### Formation energy, mean nearest-neighbour distance and Fermi velocity of crystals of space group R-3m

The formation energy, mean nearest-neighbour distance and Fermi velocity given here for 9 crystals of space group R-3m are calculated values (PBEsol, SIESTA). Unlike the other columns, the mean atomic mass was derived from the formula.

| crystal | mean atomic mass (u) | formation energy (eV/atom) | mean nearest-neighbour distance (Å) | mean Fermi velocity (×10⁵ m/s) |
|---|---|---|---|---|
| TiCrC2 | 30.97 | −0.480 | 2.061 | 2.90 |
| Ti2N | 36.58 | −1.581 | 2.063 | 3.01 |
| ZrVN2 | 42.55 | −1.757 | 2.139 | 4.57 |
| MgSiAs2 | 50.56 | −0.176 | 2.612 | 6.44 |
| MgPtO2 | 62.85 | −1.493 | 1.947 | 2.74 |
| ZrWC2 | 74.77 | −0.526 | 2.221 | 6.06 |
| ZnSnTe2 | 109.82 | −0.188 | 2.956 | 7.25 |
| CuSbTe2 | 110.13 | 0.031 | 2.874 | 8.17 |
| Hf2AsC | 110.98 | −1.024 | 2.419 | 6.16 |

The formation energy ranges from −1.757 eV/atom for ZrVN2 to 0.031 eV/atom for CuSbTe2. In general, the Fermi velocity is higher where the formation energy is higher. One deviation concerns TiCrC2 and ZrVN2: with −0.480 eV/atom against −1.757 eV/atom, TiCrC2 has the higher formation energy, yet its Fermi velocity, 2.90 ×10⁵ m/s, is lower than the 4.57 ×10⁵ m/s of ZrVN2.